The following table gives the density of states near the Fermi level and maximum atomic spin moment of 10 crystals of two elements. The values are results of r2SCAN calculations carried out in the unnamed plane-wave code. The structures used here come from an earlier relaxation carried out with PBEsol.

| crystal | DOS within 0.2 eV of the Fermi level (states/eV per atom) | max. spin moment of an atom (μB) |
|---|---|---|
| CoRu (CsCl type) | 1.2 | 2.19 |
| ThCo5 (P6/mmm) | 1.1 | 1.71 |
| FeCo3 (P-6m2) | 0.9 | 2.74 |
| MnW (Cmm2) | 0.8 | 2.11 |
| Co4Pd3 (C2/m) | 0.8 | 2.08 |
| CoCu (WC type) | 0.5 | 1.92 |
| CoCu (R-3m) | 0.5 | 1.90 |
| CoAg (R-3m) | 0.5 | 2.02 |
| Fe2B (I4/mcm) | 0.5 | 2.32 |
| NdB6 (Pm-3m) | 0.4 | 3.24 |

As far as this table goes, the density of states near the Fermi level does not follow the maximum atomic spin moment in any clear way. The 7 crystals that contain cobalt have a mean maximum atomic spin moment of 2.08 μB, the remainder one of 2.56 μB. No crystal in the table exceeds NdB6 in maximum atomic spin moment (3.24 μB), and none falls below ThCo5 (1.71 μB).